## Calculated density of states near the Fermi level and outward shift of the neighbours of point defects in crystals that contain carbon

Below are 10 point defects in crystals that contain carbon with their density of states near the Fermi level and outward shift of the neighbours. All values are calculated, with PBEsol in the unnamed code.

| crystal | crystal structure | defect | DOS within 0.4 eV of the Fermi level (states/eV per atom) | mean outward shift of neighbours (Å) |
|---|---|---|---|---|
| CrAlMoC | P6_3mc | Al-on-Mo antisite, cell of 32 atoms | 0.711 | −0.02 |
| Ta2Nb2C3 | R3m | C vacancy (next to 6 Ta), cell of 27 atoms | 0.423 | 0.01 |
| Nb6BC3 | Amm2 | B-on-C antisite (next to 1 C and 8 Nb), cell of 30 atoms | 0.390 | −0.01 |
| Hf2Ti3CN4 | R-3m | N vacancy (next to 6 Ti), cell of 39 atoms | 0.355 | 0.09 |
| Nb3AlC2 | P6_3/mmc | Al vacancy, cell of 47 atoms | 0.353 | −0.01 |
| CrW3C2N2 | Fmm2 | W vacancy (next to 4 C and 2 N), −2.4% biaxial strain in the (001) plane, cell of 23 atoms | 0.323 | 0.01 |
| Si9C | R3m | Si vacancy (site 8 of 9), cell of 39 atoms | 0.167 | −0.28 |
| Hf3TiC4 | C2/m | Hf-on-Ti antisite, cell of 32 atoms | 0.151 | 0.04 |
| Si4C | C2/m | C-on-Si antisite (site 2 of 4), cell of 30 atoms | 0.118 | −0.33 |
| Si3GeSn2C4 | R3m | Ge-on-C antisite (site 3 of 4), cell of 30 atoms | 0.108 | 0.28 |

In this table the highest density of states near the Fermi level belongs to the Al-on-Mo antisite in CrAlMoC, with 0.711 states/eV per atom, and the lowest density of states near the Fermi level to the Ge-on-C antisite in Si3GeSn2C4, with 0.108 states/eV per atom. There is no clear tendency linking the outward shift of the neighbours with the density of states near the Fermi level among these crystals. For the crystals that contain silicon, 3 in all, the density of states near the Fermi level averages 0.131 states/eV per atom, while the others average 0.387 states/eV per atom.